Crystals of three elements: formation energy, volume per atom and density

We calculated the formation energy, volume per atom and density of 6 crystals of three elements. The method was PBEsol. The calculations ran in SIESTA 5.4.2. The mean atomic mass was not calculated. It is taken from the formula.

```
crystal          formation energy (eV/atom)  volume per atom (Å³)  mean atomic mass (u)  density (g/cm³)
ScRh3B (Pm-3m)                      -0.7653                 13.57                    73              8.9
VHI (P6_3/mmc)                       0.0466                 22.61                    60              4.4
CdGeN2 (R3m)                         0.0900                 13.78                    53              6.4
ZnNi3O4 (Pm-3m)                     -0.8317                  8.96                    38              7.1
YSc2N3 (P2_1/m)                     -2.2188                 12.26                    37              5.0
Ca2ClF3 (R3m)                       -3.6589                 16.64                    29              2.9
```

As a rule, a larger volume per atom goes with a lower density in this table. Compare ScRh3B with ZnNi3O4. ScRh3B has a volume per atom of 13.57 Å³, ZnNi3O4 one of 8.96 Å³. Still, ScRh3B has a higher density, with 8.9 g/cm³ against 7.1 g/cm³.

Why is ScRh3B denser than ZnNi3O4, although its volume per atom is larger? Density equals mean atomic mass divided by volume per atom. The mean atomic mass of ScRh3B is 73 u, against 38 u for ZnNi3O4. That difference accounts for the higher density. ScRh3B (13.57 Å³) and CdGeN2 (13.78 Å³) are close in volume per atom. In density they are far apart, at 8.9 g/cm³ and 6.4 g/cm³.